Here are 18 crystals of space group C2 that contain tin. Their band gap, volume per atom, density and effective hole mass were calculated with r2SCAN in the unnamed code.

```
crystal        band gap (eV)  volume per atom (Å³)  density (g/cm³)  hole mass (mₑ)
SiGe2SnO8               3.66                 15.16             3.83           3.156
Sn3CO8                  1.80                 12.25             5.61           3.003
ZrHf2Ti4SnO16           3.40                 10.65             6.59           2.280
ZnSi2SnO7               3.89                 11.29             4.71           1.790
CdSi2SnO7               3.57                 11.92             5.06           1.752
Cd3Cu2Sn3O8             0.61                 14.66             6.71           1.137
Mg2Cd3Sn3O8             1.06                 14.84             6.08           0.937
Zn2Cd3Sn3O8             0.97                 14.99             6.59           0.878
GeSn3S8                 2.45                 27.78             3.41           0.736
Ge3SnS8                 2.65                 25.40             3.23           0.726
Sn2Se3S                 1.82                 31.67             4.43           0.552
Sn4Se7S                 1.75                 32.09             4.57           0.535
Ge3SnSe8                1.93                 29.34             4.57           0.528
Mg2GeSnAs2P2            1.55                 24.78             3.78           0.283
Zn2Sn2AsP3              0.99                 23.24             4.79           0.184
Si5Ge6Sn                0.70                 22.38             4.30           0.143
Cd2Sn2AsP3              0.56                 26.19             4.99           0.120
Zn2Sn2As3P              0.53                 24.58             5.27           0.105
```

At 3.156 mₑ, the effective hole mass of SiGe2SnO8 is the largest here. The effective hole mass of Zn2Sn2As3P, 0.105 mₑ, is the smallest. Where the effective hole mass is larger, the band gap is mostly larger as well. Cd3Cu2Sn3O8 breaks the pattern relative to Ge3SnSe8, with a larger effective hole mass (1.137 mₑ vs 0.528 mₑ) but a smaller band gap (0.61 eV vs 1.93 eV).

Whether every crystal here can actually be made is not something these calculations tell you. Some are purely hypothetical.